This log entry collects the volume per atom and formation energy of 8 crystals of space group P3m1, calculated at the PBE+D3(BJ) level in GPAW. For reference, the mean atomic mass is read off the formula rather than calculated.

| crystal | volume per atom (Å³) | formation energy (eV/atom) | mean atomic mass (u) |
|---|---|---|---|
| Bi5SbTe6 | 33.06 | -0.171 | 161.0 |
| MgZnO2 | 11.98 | -2.063 | 30.4 |
| TiPtMo2S8 | 17.70 | -0.768 | 57.6 |
| CuBiAsCl | 26.78 | -0.186 | 95.7 |
| Ga5InAs6 | 24.03 | -0.255 | 76.1 |
| TaSnSe2S2 | 21.48 | -0.555 | 87.0 |
| Li4Ga4Se5S3 | 20.50 | -0.607 | 49.9 |
| InCuBi2Se5 | 24.48 | -0.333 | 110.1 |

- Set side by side, volume per atom and formation energy mostly move in the same direction, a larger volume per atom going with a higher formation energy.
- An exception is InCuBi2Se5 against Ga5InAs6. Its volume per atom is larger (24.48 Å³ against 24.03 Å³), yet its formation energy is lower (-0.333 eV/atom against -0.255 eV/atom).
- The largest volume per atom in the table belongs to Bi5SbTe6 (33.06 Å³), the smallest volume per atom to MgZnO2 (11.98 Å³).